# Calculated volume per atom and formation energy for crystals that contain rhodium

PBE calculations in VASP gave the volume per atom and formation energy listed here for 11 crystals that contain rhodium.

```
crystal,structure,volume per atom (Å³),formation energy (eV/atom)
Sr5Co2Rh12C10,Fmmm,13.2,0.15
Co2Rh2Pb5,Fmmm,20.7,0.13
NiPd6Rh21,P4mm,14.2,0.08
CoRh,R-3m,12.8,0.07
Fe2Rh3B2C2,P6_3/mmc,9.9,0.01
Mn6Ga16Rh7,Fm-3m,15.5,-0.28
HoMnRh,Pnma,19.0,-0.45
Y5Fe4Rh11B4,P4/mmm,14.7,-0.53
Sc4Ni3Pd6Rh3,P-6m2,15.2,-0.59
La3Co2Rh6B6,Fmmm,13.6,-0.62
Ho2Co6Rh6P7,P-3,13.5,-0.84
```

At the top of the range in formation energy stood Sr5Co2Rh12C10 with 0.15 eV/atom, and at the bottom Ho2Co6Rh6P7 with -0.84 eV/atom. In this set, volume per atom and formation energy appeared unrelated.